Below are 11 aluminium-doped crystals that contain oxygen. Their substitution energy and gap between filled and empty levels come from calculations with PBEsol, run in Quantum ESPRESSO 7.5.

| crystal | crystal structure | defect | substitution energy (eV) | gap between filled and empty levels (eV) |
|---|---|---|---|---|
| MgZnSiO4 | I2_12_12_1 | Al-doped, cell of 28 atoms | −1.0 | 0.000 |
| ZnO | zinc blende | Al-doped, cell of 32 atoms | −3.1 | 0.000 |
| Sc2GaInO6 | R3 | Al-doped, cell of 40 atoms | −2.8 | 3.359 |
| MgZnO2 | P3m1 | Al-doped, cell of 32 atoms | −2.4 | 0.000 |
| Mg4ZnCdO6 | P-3m1 | Al-doped, cell of 48 atoms | −2.1 | 0.000 |
| Ga4SnO8 | C2/m | Al-doped, cell of 26 atoms | −2.7 | 2.313 |
| YAuO2 | P6_3/mmc | Al-doped, cell of 32 atoms | 2.7 | 1.764 |
| Mg2Zn3O5 | Cm | Al-doped, cell of 30 atoms | −2.6 | 0.000 |
| GeO2 | P4_12_12 | Al-doped, cell of 24 atoms | −0.8 | 0.109 |
| Ga4GeO8 | C2/m | Al-doped, cell of 26 atoms | −2.9 | 2.467 |
| GeC3O8 | C2 | Al-doped, cell of 24 atoms | −4.6 | 0.125 |

For the gap between filled and empty levels, a mean of 2.713 eV holds for the 3 crystals that contain gallium, and a mean of 0.250 eV for the others. Knowing the gap between filled and empty levels of a crystal here tells us little about its substitution energy. The two are not clearly related. The defects have no charge. When atoms are added or removed, they are exchanged with the pure elements, and the energies are given on that basis.